### Computed ionisation energy and minimum direct gap for films with (110) faces

Listed below are the ionisation energy and minimum direct gap of 12 films with (110) faces, as calculated with RPBE in SIESTA. Before these calculations, the crystal structures had been relaxed with PBEsol.

| crystal | crystal structure | film | ionisation energy (eV) | minimum direct gap (eV) |
|---|---|---|---|---|
| ReMoTe2S2(110) | Imm2 | 10.0 Å | 4.5 | 0.36 |
| YSc2N3(110) | I4/mmm | 4.6 Å | 2.5 | 0.37 |
| ScN(110) | rock salt | 9.5 Å | 2.8 | 0.81 |
| CuBr(110) | zinc blende | 15.8 Å | 5.1 | 1.32 |
| Si3Ge2(110) | C2/m | 7.7 Å, H-capped | 4.8 | 1.80 |
| AlN(110) | zinc blende | 10.8 Å | 5.4 | 2.72 |
| BN(110) | zinc blende | 8.9 Å | 6.5 | 2.73 |
| TiO2(110) | C2/m | 10.7 Å | 7.1 | 2.82 |
| ZrHfO4(110) | I4_1/a | 5.4 Å | 5.0 | 2.90 |
| SiO2(110) | – | 9 Å, O at the surface | 7.6 | 3.43 |
| ScPO4(110) | I4_1/amd | 4.7 Å | 7.6 | 4.22 |
| BaZnF4(110) | Cmc2_1 | 12.1 Å | 5.9 | 5.32 |

At the top end of the minimum direct gap range stands BaZnF4(110) with 5.32 eV. The bottom end is ReMoTe2S2(110) with 0.36 eV. A higher ionisation energy usually goes with a larger minimum direct gap in this table, with some exceptions. Not every pair follows this. AlN(110) has a higher ionisation energy than ZrHfO4(110), 5.4 eV against 5.0 eV, yet its minimum direct gap is smaller: 2.72 eV against 2.90 eV. Of the entries, 4 contain oxygen. Their mean minimum direct gap is 3.34 eV, while the remaining crystals average 1.93 eV.